The table lists the band gap and formation energy of 14 crystals of space group R3m that contain sulfur, calculated with rev-vdW-DF2 in Quantum ESPRESSO. Mean atomic masses follow directly from the formulas and are not calculation results.

```
crystal     mean atomic mass (u)  band gap (eV)  formation energy (eV/atom)
MgPbSeS                       86           1.04                     −0.8801
W4TeS7                        91           1.00                     −0.8325
WS2                           83           0.98                     −0.9741
Mo4TeS7                       61           0.85                     −0.9242
SnPb4Te4S                    149           0.51                     −0.4192
GaIn3Se2S2                    80           0.29                     −0.5397
Ge2BiSb3S8                    70           0.22                     −0.3410
GeSb2S4                       63           0.21                     −0.3211
ZnIn2S4                       60           0.16                     −0.6715
PdPtTeS                      115           0.00                     −0.2546
InGe2SbS5                     60           0.00                     −0.4088
SnSb2Te2S2                    97           0.00                     −0.2709
CuPbTeS                      108           0.00                     −0.1052
Sc2GeTe2S2                    69           0.00                     −0.5509
```

The 4 crystals that contain germanium have a mean band gap of 0.11 eV, the others one of 0.48 eV. A higher formation energy mostly goes with a smaller band gap, though not in every case.

Compared with Sc2GeTe2S2, Ge2BiSb3S8 has a higher formation energy (−0.3410 eV/atom versus −0.5509 eV/atom) and yet a larger band gap (0.22 eV versus 0.00 eV). The comparison of SnPb4Te4S with ZnIn2S4 also runs against the tendency. SnPb4Te4S has a higher formation energy, −0.4192 eV/atom compared with −0.6715 eV/atom, while its band gap, 0.51 eV, is larger than that of ZnIn2S4, 0.16 eV.